The calculations used HSE06 as implemented in the unnamed code. They were carried out for 6 crystals that contain manganese. The table gives the resulting band gap and net spin moment per atom. The geometries come from a prior relaxation with rVV10. Mean atomic masses come from the formulas alone. No calculation was needed for them.

```json
[
  {"crystal": "MnFeH4O4 (P2/m)", "mean atomic mass (u)": 17.9, "band gap (eV)": 2.478, "net moment per atom (μB)": 0.900},
  {"crystal": "MnCrAl2Cl4O4 (Fmm2)", "mean atomic mass (u)": 30.6, "band gap (eV)": 1.828, "net moment per atom (μB)": 0.583},
  {"crystal": "MnCl3 (P3_212)", "mean atomic mass (u)": 40.3, "band gap (eV)": 1.532, "net moment per atom (μB)": 1.000},
  {"crystal": "MnBrN (P-6m2)", "mean atomic mass (u)": 49.6, "band gap (eV)": 1.922, "net moment per atom (μB)": 1.333},
  {"crystal": "MnSbS3 (R-3)", "mean atomic mass (u)": 54.6, "band gap (eV)": 0.355, "net moment per atom (μB)": 0.000},
  {"crystal": "Mn2SbBr (P3m1)", "mean atomic mass (u)": 77.9, "band gap (eV)": 0.000, "net moment per atom (μB)": 0.004}
]
```

The net spin moment per atom and the band gap tend to rise together. This holds for most, though not necessarily all, entries. An exception appears with MnCl3 and MnFeH4O4. With 1.000 μB, MnCl3 has the larger net spin moment per atom, while MnFeH4O4 has 0.900 μB. The band gap of MnCl3, 1.532 eV, is smaller than the 2.478 eV of MnFeH4O4. The net spin moment per atom ranges from 0.000 μB for MnSbS3 to 1.333 μB for MnBrN.